This table holds calculated Young's modulus, formation energy and bulk modulus for 9 crystals of four elements. The method was SevenNet-l3i5, and the program SevenNet 0.13.0.

| crystal | structure | Young's modulus (GPa) | formation energy (eV/atom) | bulk modulus (GPa) |
|---|---|---|---|---|
| Al10GaInN12 | C2/m | 346.9 | −0.963 | 244.58 |
| TiAlGa2O6 | R3 | 212.5 | −2.325 | 206.53 |
| Zr2TaSi9C12 | P31m | 202.9 | −0.114 | 187.36 |
| Fe4CoNiPt2 | Pmmm | 182.9 | −0.211 | 185.01 |
| Co8CuAg2Ir | Pm | 137.4 | 0.163 | 176.34 |
| Al4CoNi2Rh | Pmmm | 136.9 | −0.756 | 170.76 |
| GdNiRuSi2 | I-4m2 | 146.0 | −0.866 | 138.23 |
| MgSc6CdC2 | Fm-3m | 114.4 | −0.527 | 91.48 |
| CsRb3K2Br6 | Cmmm | 14.5 | −1.790 | 14.31 |

Within this set, the formation energy gives no clear indication of the Young's modulus. A mean formation energy of −0.268 eV/atom is found for the 3 crystals that contain cobalt, and one of −1.098 eV/atom for the others.